**Computed volume per atom, density, formation energy and band gap of crystals of four elements**

The volume per atom, density, formation energy and band gap in the following table are calculated values. They were obtained with r2SCAN in VASP 6.6.1 for 9 crystals of four elements.

```
crystal      structure  volume per atom (Å³)  density (g/cm³)  formation energy (eV/atom)  band gap (eV)
NiPt2IrSi4          Pm                14.104             11.1                     −0.6807          0.000
YTaSiGe             Pc                18.370              8.4                     −0.4833          0.000
Al2In4Sb5N        P3m1                29.998              5.2                      0.0305          0.000
Ca12SiSn3O4      Im-3m                22.083              3.5                     −1.7689          0.156
Zr3HfSe2S6          C2                24.595              4.5                     −1.6275          0.491
AlB3P2N2          Imm2                13.787              2.2                     −0.3711          1.199
Mg3Cd3Te5Se       P3m1                33.346              4.7                     −0.8416          1.201
Ba2SrTi3O9          Pm                12.631              5.7                     −3.4668          2.439
La2AlBiO6         C2/m                13.748              7.4                     −2.9595          2.756
```

Crystals with a higher formation energy tend to have a smaller band gap. AlB3P2N2 and NiPt2IrSi4 go against this tendency. The formation energy is −0.3711 eV/atom for AlB3P2N2 and −0.6807 eV/atom for NiPt2IrSi4, so it is higher for AlB3P2N2, but the band gap of AlB3P2N2 is larger: 1.199 eV compared with 0.000 eV. The 3 crystals that contain oxygen have a mean band gap of 1.784 eV, the others one of 0.482 eV.